## Ionisation energy, minimum direct gap and electron affinity for a set of films with (311) faces

This table summarizes calculated values of ionisation energy, minimum direct gap and electron affinity for 7 films with (311) faces. Each value comes from PBEsol, as implemented in the unnamed code.

```
crystal       crystal structure                     film  ionisation energy (eV)  minimum direct gap (eV)  electron affinity (eV)
CaF2(311)              fluorite                   21.2 Å                   7.357                    5.983                    1.42
Cu2O(311)                 Pn-3m                    6.4 Å                   4.832                    0.629                    4.23
Si(311)                 diamond         13.1 Å, H-capped                   4.818                    1.140                    3.89
Li9AgO5(311)                  –  14 Å, Ag at the surface                   4.788                    1.152                    3.68
Li2O(311)          antifluorite                    9.7 Å                   4.178                    2.873                    1.49
Li9CuO5(311)                  –  14 Å, Cu at the surface                   3.251                    2.122                    1.33
NaLi9O5(311)                  –  14 Å, Na at the surface                   2.873                    1.662                    1.30
```

Of all entries, CaF2(311) shows the largest minimum direct gap and Cu2O(311) the smallest. A larger minimum direct gap generally goes along with a smaller electron affinity in this set. An example of an exception is provided by CaF2(311) and NaLi9O5(311). The minimum direct gap is larger for CaF2(311) (5.983 eV) than for NaLi9O5(311) (1.662 eV), but the electron affinity is larger for CaF2(311), at 1.42 eV against 1.30 eV.